Table of surface energy and mean nearest-neighbour distance for films with (001) faces

Listed below are 12 films with (001) faces with their surface energy and mean nearest-neighbour distance. These are calculated values, obtained with PET-OMat-S in UPET 0.3.1.

```
crystal        crystal structure    film  surface energy (J/m²)  mean nearest-neighbour distance (Å)
TiAu2(001)                I4/mmm  12.7 Å                  1.572                                2.824
PtSn4(001)                  Ccce  13.1 Å                  0.544                                2.733
MgNiTe4(001)              P2_1/c  10.0 Å                  0.188                                2.632
CuAg(001)                 P2_1/m  12.0 Å                  1.049                                2.585
Co3Ni2Pt(001)           I4_1/amd  10.5 Å                  2.507                                2.494
Fe2Ni(001)                  Cmcm   3.4 Å                  2.313                                2.351
TaNb2C3(001)              I4/mmm   6.7 Å                  1.240                                2.188
NiS(001)               rock salt   4.7 Å                  0.202                                2.182
NiO(001)               rock salt   6.3 Å                  0.929                                2.095
VC(001)                rock salt   4.1 Å                  1.282                                2.005
ZrHfO4(001)              P-42_1m   6.4 Å                  1.401                                1.961
LiCu2F5(001)                Cmcm   4.9 Å                  0.443                                1.892
```

Of the crystals in the table, TiAu2(001) has the largest mean nearest-neighbour distance, at 2.824 Å, and LiCu2F5(001) has the smallest mean nearest-neighbour distance, at 1.892 Å. As far as this table shows, the mean nearest-neighbour distance gives no clear indication of the surface energy. For TaNb2C3(001) and NiS(001), the mean nearest-neighbour distance hardly differs (2.188 Å against 2.182 Å), while the surface energy differs clearly (1.240 J/m² against 0.202 J/m²).